This table gives calculated values of the effective electron mass, Poisson's ratio and birefringence for 10 crystals of three elements, with every calculation done in VASP 6.6.1 at the PBEsol level.

| crystal | structure | electron mass (mₑ) | Poisson's ratio | birefringence, extraordinary less ordinary index |
|---|---|---|---|---|
| Na3AsS3 | R3c | 1.05 | 0.27 | −0.0960 |
| LiYS2 | I-42d | 0.79 | 0.43 | 0.0511 |
| Sc2AlN3 | I-4m2 | 0.65 | 0.35 | 0.0338 |
| Cs3NaF4 | Pm-3m | 0.50 | 0.31 | 0.0000 |
| RbYTe2 | R-3m | 0.46 | 0.25 | −0.4422 |
| ZrIrSb | half-Heusler | 0.40 | 0.30 | 0.0000 |
| Sr6GeO8 | Fm-3m | 0.37 | 0.25 | 0.0000 |
| GaAl3N4 | P-4m2 | 0.37 | 0.26 | −0.0007 |
| SnSiO4 | I4_1md | 0.28 | 0.31 | 0.0805 |
| Na8Se3O | Pm-3m | 0.24 | 0.29 | 0.0000 |

Crystals with a higher birefringence tend to have a higher Poisson's ratio as well, although this is a general tendency and not a strict rule. When Sr6GeO8 and Na3AsS3 are compared, the tendency is reversed: Sr6GeO8 has the higher birefringence, 0.0000 against -0.0960, yet its Poisson's ratio is lower, 0.25 against 0.27.